## Sheets that contain antimony: computed electron affinity, layer spacing, mean nearest-neighbour distance and band gap

The electron affinity, layer spacing, mean nearest-neighbour distance and band gap given below were computed for 6 sheets that contain antimony at the PBE+D3(BJ) level, with VASP 6.6.1 used for all runs.

\begin{tabular}{lrrrrr}
\hline
crystal & form & electron affinity (eV) & layer spacing (Å) & mean nearest-neighbour distance (Å) & band gap (eV) \\
\hline
SbPO4 & 2 layers & 2.430 & 5.14 & 1.63 & 4.0 \\
Sb2Te2O & 2 layers & 4.107 & 5.72 & 2.51 & 0.4 \\
Sb2Se3 & 4 layers & 4.219 & 5.89 & 2.68 & 0.8 \\
Sb4Se5S & 2 layers & 4.239 & 6.02 & 2.64 & 0.8 \\
Bi2Sb4Te7Se2 & 2 layers & 4.436 & 9.97 & 3.00 & 0.4 \\
Sb2TeSe2 & 3 layers & 4.690 & 9.59 & 2.91 & 0.3 \\
\hline
\end{tabular}

Electron affinity and band gap run roughly against each other: the crystals with a larger electron affinity mostly have a smaller band gap. A counterexample is given by Sb4Se5S and Sb2Te2O. Although Sb4Se5S has the larger electron affinity (4.239 eV against 4.107 eV), a larger band gap is obtained for it (0.8 eV against 0.4 eV). The largest band gap in the table is found for SbPO4 (4.0 eV), and the smallest band gap for Sb2TeSe2 (0.3 eV).